Calculated cohesive energies for crystals that contain nitrogen

The following cohesive energies values were obtained from unnamed-code calculations with AFQMC. The set comprised 10 crystals that contain nitrogen. All calculations used structures previously relaxed at the HSE06 level. The mean atomic mass column was taken from the formula, not from the calculations.

| crystal | structure | cohesive energy (eV/atom) | mean atomic mass (u) |
|---|---|---|---|
| AgTeCN | R3m | 4.0 | 65 |
| BePbN2 | I-42d | 4.2 | 61 |
| HgCN2 | R-3m | 3.9 | 60 |
| SbNO | I2_12_12_1 | 3.4 | 51 |
| MgGeN2 | R-3m | 3.8 | 31 |
| BeGeN2 | I-42d | 5.1 | 27 |
| ZnCN2 | R-3m | 4.7 | 26 |
| PNO | I2_12_12_1 | 4.9 | 20 |
| MgCN2 | R-3m | 5.4 | 16 |
| BeCN2 | I-42d | 5.7 | 12 |

The cohesive energy was highest for BeCN2 (5.7 eV/atom) and lowest for SbNO (3.4 eV/atom). As a rule, where the mean atomic mass was higher, the cohesive energy was lower.

The trend did not hold for AgTeCN compared with SbNO. Although AgTeCN had the higher mean atomic mass (65 u versus 51 u), its cohesive energy (4.0 eV/atom) was higher than that of SbNO (3.4 eV/atom). Another departure from the tendency was recorded for BePbN2 against MgGeN2. Although BePbN2 had the higher mean atomic mass of the two (61 u versus 31 u), its cohesive energy was higher than that of MgGeN2 (4.2 eV/atom versus 3.8 eV/atom). A mean cohesive energy of 5.0 eV/atom was found for the 3 crystals that contain beryllium, compared with 4.3 eV/atom for the remainder.